A table of volume per atom, elastic constant C13, bulk modulus and minimum optical phonon frequency for crystals that contain tellurium

This table collects calculated values for 20 crystals that contain tellurium. The properties shown are volume per atom, elastic constant C13, bulk modulus and minimum optical phonon frequency, and every value comes from PET-MAD-S 1.6+D3(BJ) calculations in UPET.

| crystal | structure | volume per atom (Å³) | C13 (GPa) | bulk modulus (GPa) | min. optical phonon at Γ (cm⁻¹) |
|---|---|---|---|---|---|
| Bi3SbTe3Se3 | R3m | 31.14 | 22.70 | 33.5 | 17.1 |
| Mo4Te3Se5 | P3m1 | 22.43 | 10.19 | 41.3 | 12.6 |
| CdAg2SnTe4 | I-42m | 33.38 | 39.90 | 43.3 | 25.6 |
| GaInTeSe | P3m1 | 29.77 | 10.71 | 26.8 | 18.5 |
| ZnTe | wurtzite | 27.97 | 26.72 | 49.6 | 45.1 |
| ScSbTeSe2 | R3m | 27.24 | 21.99 | 39.8 | 41.2 |
| ZnHgTeSe | R3m | 28.35 | 35.29 | 47.8 | 28.4 |
| Li3BiTe3 | R3c | 27.74 | 11.27 | 20.4 | 24.5 |
| GaIn3TeSe3 | P3m1 | 29.42 | 10.95 | 27.8 | 17.7 |
| AsTeI | P3m1 | 32.02 | 9.43 | 22.9 | 68.4 |
| Mg5Te4S | I-4m2 | 30.61 | 34.19 | 39.5 | 39.5 |
| MgCd4Te3Se2 | R3m | 31.66 | 30.17 | 42.2 | 21.7 |
| Hg2TeS | P3m1 | 30.14 | 33.54 | 46.8 | 21.1 |
| W2Mo2TeSe7 | P3m1 | 21.30 | 7.46 | 41.3 | 10.5 |
| Sn4Te3SeS4 | P3m1 | 26.87 | 14.52 | 31.3 | 64.0 |
| In2TeSe | P3m1 | 32.18 | 12.74 | 27.0 | 18.9 |
| Cd3Hg2Te5 | R3m | 34.65 | 29.11 | 40.5 | 12.7 |
| Bi5SbTe6 | P3m1 | 34.34 | 22.61 | 30.5 | 16.1 |
| CdAg2SiTe4 | I-42m | 31.01 | 41.64 | 47.2 | 30.9 |
| Zn2TeS | P3m1 | 23.53 | 35.98 | 60.8 | 56.4 |

- Of all the crystals in the table, CdAg2SiTe4 has the highest elastic constant C13, at 41.64 GPa, and W2Mo2TeSe7 has the lowest elastic constant C13, at 7.46 GPa.
- There is a tendency in the table: where the elastic constant C13 is higher, the bulk modulus is usually higher as well. It is a tendency, not a strict law, so some crystals may not follow it.
- One exception is given by Bi5SbTe6 and Mo4Te3Se5, with values of elastic constant C13 of 22.61 GPa and 10.19 GPa and values of bulk modulus of 30.5 GPa and 41.3 GPa. Here the crystal with the higher elastic constant C13, Bi5SbTe6, has the lower bulk modulus.